## Crystals that contain sodium: formation energy, mean nearest-neighbour distance and isotopically pure lattice thermal conductivity at 300 K from calculation

UPET calculations at the PET-OMat-S level supplied the formation energy, mean nearest-neighbour distance and isotopically pure lattice thermal conductivity at 300 K of the 8 crystals that contain sodium collected here.

| crystal | structure | formation energy (eV/atom) | mean nearest-neighbour distance (Å) | lattice thermal conductivity at 300 K, single isotopes (W/(m K)) |
|---|---|---|---|---|
| Na2Te | antifluorite | -0.946 | 3.18 | 2.9 |
| NaLi2Bi | Heusler | -0.484 | 3.04 | 1.7 |
| Na6SeS2 | I4/mmm | -1.076 | 2.87 | 2.7 |
| NaInSe2 | R-3m | -0.803 | 2.87 | 1.4 |
| NaCl | rock salt | -1.955 | 2.85 | 3.8 |
| Na2S | antifluorite | -1.082 | 2.84 | 4.5 |
| NaMgAs | P4/nmm | -0.631 | 2.80 | 1.9 |
| NaZnP | P4/nmm | -0.417 | 2.66 | 2.4 |

Where the isotopically pure lattice thermal conductivity at 300 K is higher, the formation energy is usually lower. The rule does not hold for every pair. NaZnP has a higher isotopically pure lattice thermal conductivity at 300 K than NaInSe2 (2.4 W/(m K) against 1.4 W/(m K)), yet a higher formation energy (-0.417 eV/atom against -0.803 eV/atom).